Calculated Young's modulus, formation energy, mean nearest-neighbour distance and bulk modulus of crystals that contain magnesium

This table holds calculated Young's modulus, formation energy, mean nearest-neighbour distance and bulk modulus of 11 crystals that contain magnesium. Method: PET-OMat-S, program: UPET 0.3.1.

| crystal | structure | Young's modulus (GPa) | formation energy (eV/atom) | mean nearest-neighbour distance (Å) | bulk modulus (GPa) |
|---|---|---|---|---|---|
| Mg14ZnIn | Amm2 | 43.77 | -0.0176 | 3.12 | 34 |
| MgHfHg6 | P-6m2 | 18.09 | 0.0241 | 3.04 | 59 |
| MgZrTlAg | F-43m | 56.53 | -0.0423 | 3.02 | 74 |
| MgCd5Te5Se | Cm | 35.41 | -0.5614 | 2.77 | 36 |
| MgMnTe2 | R3m | 31.59 | -0.4931 | 2.76 | 37 |
| Li2Mg4NiPt | R-3m | 80.71 | -0.3781 | 2.74 | 62 |
| MgPbSeS | Pmm2 | 45.76 | -0.8119 | 2.66 | 34 |
| MgZn3CdS5 | R3m | 67.51 | -0.8827 | 2.39 | 61 |
| Mg2CoNi4RhC2 | I4/mmm | 198.24 | -0.1799 | 2.07 | 180 |
| MgAl3B8 | Fmmm | 293.00 | -0.0742 | 1.95 | 182 |
| MgGeN2 | R3m | 176.94 | -0.4250 | 1.89 | 125 |

A higher Young's modulus is mostly found in crystals whose bulk modulus is higher. Compare MgHfHg6 and MgPbSeS: the bulk modulus is higher for MgHfHg6 (59 GPa, against 34 GPa), but the Young's modulus is lower (18.09 GPa, against 45.76 GPa). MgMnTe2 is also an exception. Its bulk modulus is higher than that of Mg14ZnIn (37 GPa against 34 GPa), yet its Young's modulus is lower (31.59 GPa against 43.77 GPa).